We calculated the band gap, electron affinity and ionisation energy of 13 sheets that contain bromine. The method was LDA, and the program was GPAW. The results are in the table. We did not relax the structures here. That had been done earlier with PBE+D3(BJ).

| crystal | form | band gap (eV) | electron affinity (eV) | ionisation energy (eV) |
|---|---|---|---|---|
| Nb3Br8 | 2 layers | 0.23 | 4.529 | 4.76 |
| NbInP2Br2 | single layer | 0.36 | 5.678 | 6.04 |
| NiBr2 | single layer | 0.43 | 5.547 | 5.98 |
| PtPBr | 3 layers | 0.45 | 4.908 | 5.35 |
| NbIBrO | single layer | 0.69 | 4.720 | 5.41 |
| AgSbBr4 | 2 layers | 1.26 | 4.978 | 6.24 |
| GaAgBr4 | single layer | 1.28 | 4.974 | 6.25 |
| AuBr | 5 layers | 1.39 | 4.128 | 5.52 |
| LiInI2Br2 | 2 layers | 1.45 | 5.183 | 6.63 |
| InBr3 | 2 layers | 2.47 | 4.539 | 7.01 |
| BiBr3 | single layer | 2.84 | 4.234 | 7.08 |
| MgZnBr4 | 2 layers | 3.40 | 3.994 | 7.40 |
| YBr3 | 2 layers | 3.59 | 3.897 | 7.49 |

We saw a tendency in the table. Where the band gap was larger, the ionisation energy was mostly higher too. NbIBrO went against this. Its band gap was larger than that of NbInP2Br2 (0.69 eV against 0.36 eV). Yet its ionisation energy was lower: 5.41 eV against 6.04 eV. Another case went against the trend. We compared AuBr with AgSbBr4. The band gap was larger for AuBr (1.39 eV against 1.26 eV). The ionisation energy of AuBr was lower than that of AgSbBr4, though (5.52 eV against 6.24 eV). Of all the crystals, YBr3 reached the largest band gap: 3.59 eV. Nb3Br8 had the smallest band gap: 0.23 eV.